### Electron mean free path at 300 K and mean nearest-neighbour distance for a set of crystals of three elements

Listed below are 16 crystals of three elements, each with its electron mean free path at 300 K and mean nearest-neighbour distance, all calculated with PBEsol as implemented in the unnamed plane-wave code.

| crystal | structure | electron mean free path at 300 K (nm) | mean nearest-neighbour distance (Å) |
|---|---|---|---|
| Ta2WMo | Heusler | 15.9 | 2.7723 |
| Ta2Si3Ge | Amm2 | 13.6 | 2.6849 |
| BaMgIn3 | I-4m2 | 8.6 | 3.0398 |
| Ca3SiN | Pm-3m | 3.7 | 2.5681 |
| TiTa3C4 | Pmmm | 5.8 | 2.1910 |
| SrAg2Ge2 | I4/mmm | 12.7 | 2.7113 |
| Ti2CN | P-6m2 | 7.9 | 2.0334 |
| TaNbMo | I4mm | 7.9 | 2.7544 |
| YHfN2 | R-3m | 11.2 | 2.2934 |
| YRh2Si2 | I4/mmm | 10.2 | 2.5167 |
| Al3PN2 | P3m1 | 9.2 | 1.9676 |
| BaZnSi | P6_3/mmc | 6.5 | 2.8107 |
| TiWGe4 | P4/mmm | 9.6 | 2.7065 |
| Al2RhIr | Heusler | 56.7 | 2.5821 |
| HfTi2C3 | I4/mmm | 18.9 | 2.1363 |
| Ti3CdC | Pm-3m | 4.5 | 2.2687 |

Within this set, the longest electron mean free path at 300 K belongs to Al2RhIr (56.7 nm), while the shortest electron mean free path at 300 K is found for Ca3SiN (3.7 nm). The table offers no clear connection between the mean nearest-neighbour distance of a crystal and its electron mean free path at 300 K. A similar mean nearest-neighbour distance does not guarantee a similar electron mean free path at 300 K: Ca3SiN and Al2RhIr, at 2.5681 Å and 2.5821 Å, have an electron mean free path at 300 K of 3.7 nm and 56.7 nm respectively.